Table of volume per atom and formation energy: crystals of space group Cm

Values: volume per atom and formation energy of 8 crystals of space group Cm, obtained from PBEsol calculations run in VASP 6.6.1. Unlike the other columns, the mean atomic mass is fixed by the formula.

```
crystal       mean atomic mass (u)  volume per atom (Å³)  formation energy (eV/atom)
NaLi7O4                         11                  8.95                       -1.76
HfSi2GePb2N8                    60                 11.82                       -0.12
Zn3CdHg2O6                      67                 14.14                       -0.97
Si2Sn5C3                        69                 19.33                        0.65
ZrNb2Pb3O9                      70                 13.59                       -2.25
GaIn3Te2S4                      80                 29.54                       -0.48
MnCdSe2                         81                 25.84                       -0.41
HfMoAs4                         96                 17.90                       -0.52
```

Where the mean atomic mass is higher, the volume per atom tends to be larger too. HfMoAs4 goes against this: its mean atomic mass is higher than that of GaIn3Te2S4 (96 u against 80 u), yet its volume per atom is smaller (17.90 Å³ against 29.54 Å³). Mean volume per atom: 12.23 Å³ for the 3 crystals that contain oxygen, 20.89 Å³ for the rest.